**Calculated minimum direct gap and ionisation energy for films that contain fluorine**

The table below lists the minimum direct gap and ionisation energy of 12 films that contain fluorine, all calculated with LDA in GPAW. Structure relaxation was done separately with PBEsol before the calculations shown here.

| crystal | crystal structure | film | minimum direct gap (eV) | ionisation energy (eV) |
|---|---|---|---|---|
| Na4H2ClF(11-20) | – | 7 Å, F at the surface | 2.9 | 4.16 |
| KF(001) | rock salt | 21.2 Å | 5.5 | 6.41 |
| K2GeF6(10-10) | P-3m1 | 19.5 Å | 5.8 | 7.68 |
| Li2TiF6(001) | P4_2/mnm | 17.8 Å | 4.6 | 8.61 |
| SnF2(001) | P4_12_12 | 12.4 Å | 4.0 | 5.70 |
| BaZnAsF(100) | P4/nmm | 8.4 Å | 0.9 | 3.81 |
| BaSrI2F2(010) | P2_1/m | 9.1 Å | 4.0 | 6.14 |
| CaLiAlF6(11-20) | P312 | 10.0 Å | 6.2 | 8.83 |
| SrF2(010) | Pnma | 5.7 Å | 6.1 | 7.76 |
| MgF2(100) | rutile | 11.6 Å | 6.5 | 9.83 |
| KSbF6(001) | Fm-3m | 13.6 Å | 5.2 | 9.85 |
| LiSbBr2F2(100) | Pmn2_1 | 3.9 Å | 3.0 | 7.01 |

There is a general tendency for the ionisation energy to be higher in crystals whose minimum direct gap is larger, with some exceptions. One exception to this is SrF2(010), which has a larger minimum direct gap than KSbF6(001) (6.1 eV against 5.2 eV), yet its ionisation energy of 7.76 eV is lower than the 9.85 eV of KSbF6(001).